## Table of effective electron mass and effective hole mass for crystals of space group P6_3mc

Calculated effective electron mass and effective hole mass for 7 crystals of space group P6_3mc. Method LDA, program GPAW 26.7.0. Relaxation was done separately, with r2SCAN+D3(BJ). Note on mean atomic mass: derived from the formula only.

```
crystal  electron mass (mₑ)  hole mass (mₑ)  mean atomic mass (u)
GaSe                   0.10             0.2                    74
Ga2SeS                 0.15             0.3                    63
GaInS2                 0.15             0.3                    62
SnSeS                  0.32             0.7                    77
WAsBr                  0.46             1.2                   113
WTeSe                  0.46             1.0                   130
MoSeS                  0.58             0.8                    69
```

Of all entries, MoSeS has the largest effective electron mass and GaSe the smallest (0.58 mₑ and 0.10 mₑ). In most rows a larger effective hole mass goes with a larger effective electron mass. Counterexample: effective hole mass of WAsBr is larger than that of MoSeS (1.2 mₑ, 0.8 mₑ), yet the effective electron mass of WAsBr is smaller (0.46 mₑ, 0.58 mₑ). The 3 crystals that contain gallium average 0.13 mₑ in effective electron mass. The others average 0.46 mₑ.